## Crystals of space group C2/m that contain oxygen: formation energy, band gap and mean nearest-neighbour distance

Calculations with PBEsol, carried out in VASP, yielded the formation energy, band gap and mean nearest-neighbour distance of the 18 crystals of space group C2/m that contain oxygen shown in the table.

| crystal | formation energy (eV/atom) | band gap (eV) | mean nearest-neighbour distance (Å) |
|---|---|---|---|
| La2AlCu3O6 | -2.1831 | 2.108 | 1.920 |
| Ti2NbMoO8 | -2.7177 | 0.000 | 1.972 |
| BaSi2O5 | -2.7877 | 3.548 | 1.823 |
| Y3GaCu4O8 | -2.1243 | 1.430 | 1.902 |
| La4GaCuO8 | -2.8105 | 0.367 | 2.123 |
| LiLa4GaO8 | -3.0904 | 2.640 | 2.126 |
| YCu3Bi2O6 | -1.4103 | 1.600 | 1.939 |
| Ca6Si2SO | -1.2507 | 0.569 | 2.522 |
| Ni2CuO3 | -0.6224 | 0.000 | 1.990 |
| InCu7O4 | -0.4221 | 0.284 | 1.881 |
| ZnFeO2 | -1.0753 | 0.000 | 2.094 |
| Hf4SnO10 | -3.1944 | 2.686 | 2.171 |
| Sc4GeO8 | -3.1318 | 3.362 | 1.969 |
| Sr2WO5 | -2.6594 | 2.770 | 1.990 |
| GaInCu2O4 | -1.2729 | 0.478 | 1.894 |
| ZrSiGe2O8 | -2.3934 | 2.232 | 1.849 |
| Nb2Mn2O7 | -2.2409 | 0.994 | 1.895 |
| Li3Co2CuO6 | -1.4410 | 0.000 | 1.939 |

For the 8 crystals that contain copper, the mean band gap amounts to 0.783 eV. For all others it is 1.880 eV. As a rule, crystals whose band gap is larger have a lower formation energy.

One departure is seen for YCu3Bi2O6, whose band gap of 1.600 eV is larger than the 0.000 eV of Ti2NbMoO8, while its formation energy of -1.4103 eV/atom is higher than the -2.7177 eV/atom of Ti2NbMoO8. A similar exception is presented by La2AlCu3O6 in comparison with La4GaCuO8. Although a larger band gap is computed for La2AlCu3O6 (2.108 eV, against 0.367 eV for La4GaCuO8), a formation energy of -2.1831 eV/atom is obtained, which is higher than the value of -2.8105 eV/atom for La4GaCuO8.